The table lists the volume per atom and formation energy of 16 crystals of space group P4/mmm that contain selenium, calculated with PET-OMat-S in UPET.

```
crystal     volume per atom (Å³)  formation energy (eV/atom)
K3BaSe2Br                  41.54                     -1.4780
KLaHf2Se6                  28.16                     -1.3463
Ba2VAlSe6                  25.60                     -1.0712
ScAgSe2                    21.53                     -0.9516
Ba2AlPSe6                  26.03                     -0.8651
ZrTiSe4                    22.56                     -0.8544
Mg3CdTe3Se                 26.02                     -0.7306
ZrVSe4                     22.10                     -0.6716
Mg4P2Se                    21.80                     -0.5071
CdPbSe2                    27.04                     -0.4751
MgHgTeSe                   25.74                     -0.4722
BaSn2PbSe6                 30.25                     -0.4720
Sn3PbSeS3                  26.27                     -0.4428
Pb4Te2SeS                  32.20                     -0.4329
SnPbTeSe                   31.85                     -0.3857
GeSnSe2                    25.41                     -0.2918
```

No clear relation between the volume per atom and the formation energy was found in this table. The extremes of the volume per atom were 41.54 Å³ for K3BaSe2Br and 21.53 Å³ for ScAgSe2.